Results on maximum atomic spin moment and density of states near the Fermi level for films that contain oxygen

Calculations with VASP at the PBEsol+U level have now been completed for 8 films that contain oxygen, and the table gives their maximum atomic spin moment and density of states near the Fermi level. As input, the calculations used structures previously relaxed with PBEsol.

```
crystal            crystal structure                     film  max. spin moment of an atom (μB)  DOS within 0.2 eV of the Fermi level (states/eV per atom)
TiRuO4(100)                     Cmmm                    6.5 Å                              0.27                                                       0.69
Sr2CrO4(001)                  I4/mmm                   18.8 Å                              2.13                                                       0.44
V2O3(0001)                      R-3c                    9.5 Å                              2.00                                                       0.38
Ti3Nb3S2O10(100)                   –   10 Å, S at the surface                              0.88                                                       0.34
NbVO4(010)                      Pmma                    7.8 Å                              1.77                                                       0.33
Ti3Nb3Se2O10(100)                  –  10 Å, Se at the surface                              0.92                                                       0.32
VO2(100)                           –    9 Å, O at the surface                              1.43                                                       0.25
V2SeO3(100)                        –   9 Å, Se at the surface                              1.50                                                       0.20
```

Here, density of states near the Fermi level seems unrelated to maximum atomic spin moment. Of the crystals listed, 4 contain vanadium. Their mean density of states near the Fermi level is 0.29 states/eV per atom, while the remaining ones average 0.45 states/eV per atom. Ranked by density of states near the Fermi level, TiRuO4(100) stands at the top with 0.69 states/eV per atom and V2SeO3(100) at the bottom with 0.20 states/eV per atom.